Calculated Debye temperature and mean nearest-neighbour distance for crystals that contain nickel

We calculate the Debye temperature and mean nearest-neighbour distance of 15 crystals that contain nickel with PET-OMat-S, running UPET, and collect the results in this table.

| crystal | elastic Debye temperature (K) | mean nearest-neighbour distance (Å) |
|---|---|---|
| ZrNi (CsCl type) | 206.9 | 2.7762 |
| Al8Cd2NiPt (P2/m) | 295.9 | 2.4913 |
| Hf2NiPtSn2 (R3m) | 299.2 | 2.6661 |
| GdNiSi (P4/nmm) | 311.6 | 2.5696 |
| ZrNbNi2 (Pm) | 323.5 | 2.5993 |
| Al2NiAg (Heusler) | 323.7 | 2.6372 |
| TiNiW2Ge8 (Pm) | 357.1 | 2.5810 |
| Al3NiAgIr (P4mm) | 360.8 | 2.5844 |
| NiIrRu2Si8 (P2/m) | 361.5 | 2.4075 |
| Al2Ni2PtRu (P4mm) | 363.1 | 2.5258 |
| CoNi4Si10 (C2/m) | 433.3 | 2.3273 |
| CoNiRu (Imm2) | 494.9 | 2.5053 |
| AlNi (CsCl type) | 511.4 | 2.4992 |
| TiCoNiSi6 (I4mm) | 550.2 | 2.3565 |
| Mn2Ni3O5 (R-3m) | 574.1 | 2.1608 |

ZrNi has the largest mean nearest-neighbour distance in the table, at 2.7762 Å, and Mn2Ni3O5 has the smallest, at 2.1608 Å. A larger mean nearest-neighbour distance generally goes with a lower Debye temperature in this table. Compare Al3NiAgIr with Al8Cd2NiPt: Al3NiAgIr has a larger mean nearest-neighbour distance (2.5844 Å against 2.4913 Å), and still its Debye temperature is higher (360.8 K against 295.9 K). A further exception involves CoNiRu and NiIrRu2Si8. CoNiRu has the larger mean nearest-neighbour distance (2.5053 Å against 2.4075 Å), but its Debye temperature is higher (494.9 K against 361.5 K).